Below are 10 films that contain chlorine. For each one the table gives the electron affinity and minimum direct gap, as calculated with SCAN in VASP. Before these calculations, the crystal structures were relaxed with PBEsol.

```
crystal,crystal structure,film,electron affinity (eV),minimum direct gap (eV)
NaCl(001),rock salt,11.2 Å,1.165,5.9
Mg3H2Cl4(100),–,"7 Å, Cl at the surface",2.734,5.1
RbGeCl3(100),P2_1/m,10.9 Å,2.033,4.2
KTlCl2(10-10),P-3m1,15.0 Å,2.261,4.1
Na4H2ICl(11-20),–,"7 Å, I at the surface",1.664,4.0
Na2HCl(11-20),–,"7 Å, Cl at the surface",1.135,3.9
Mg3H2I2Cl2(100),–,"7 Å, I at the surface",3.034,2.9
LiInAsCl(11-20),R3m,4.2 Å,3.203,2.4
Mg2AsCl(11-20),R3m,4.4 Å,3.539,2.3
Rb2PdCl6(111),Fm-3m,17.1 Å,5.434,1.6
```

Of all entries, Rb2PdCl6(111) has the largest electron affinity at 5.434 eV, and Na2HCl(11-20) has the smallest electron affinity at 1.135 eV. There is a general tendency for the electron affinity to be smaller in crystals whose minimum direct gap is larger.

Counterexample: Mg3H2Cl4(100), minimum direct gap 5.1 eV, electron affinity 2.734 eV, against Na2HCl(11-20), minimum direct gap 3.9 eV, electron affinity 1.135 eV. The minimum direct gap is larger for Mg3H2Cl4(100), the electron affinity larger. Of the crystals listed, 3 contain sodium. Their mean electron affinity is 1.321 eV, while the others have a mean of 3.177 eV.